A comparison of formation energy and mean nearest-neighbour distance among crystals that contain tellurium

Using r2SCAN+D4 calculations run in VASP, the formation energy and mean nearest-neighbour distance were determined for 10 crystals that contain tellurium. The results are shown below.

| crystal | formation energy (eV/atom) | mean nearest-neighbour distance (Å) |
|---|---|---|
| BaLaAgTeO6 (F-43m) | -2.12 | 2.15 |
| Ga2TeSe (P6_3mc) | -0.52 | 2.50 |
| Al2TeSe (P6_3mc) | -0.60 | 2.55 |
| GaTe (R3m) | -0.42 | 2.55 |
| TeCl2 (rutile) | -0.37 | 2.63 |
| MgCd2Te2Se (Cm) | -0.79 | 2.67 |
| In2TeSe (P6_3mc) | -0.54 | 2.74 |
| Sb4Te2Se3S (Pm) | -0.24 | 2.87 |
| AgTe2Se (I4/mmm) | -0.02 | 2.89 |
| BiSbTe2S (R3m) | -0.21 | 2.93 |

The two ends of the range in mean nearest-neighbour distance are marked by BiSbTe2S, with 2.93 Å, and by BaLaAgTeO6, with 2.15 Å. The formation energy and the mean nearest-neighbour distance broadly rise together. Where the formation energy is higher, the mean nearest-neighbour distance is usually larger too. A counterexample is provided by Ga2TeSe, whose formation energy of -0.52 eV/atom is higher than the -0.79 eV/atom of MgCd2Te2Se, while its mean nearest-neighbour distance of 2.50 Å is smaller than that of MgCd2Te2Se, which is 2.67 Å. For Al2TeSe 2.55 Å, Ga2TeSe 2.50 Å, In2TeSe 2.74 Å, the steps down the group of the varying element do not shift the mean nearest-neighbour distance in a single direction.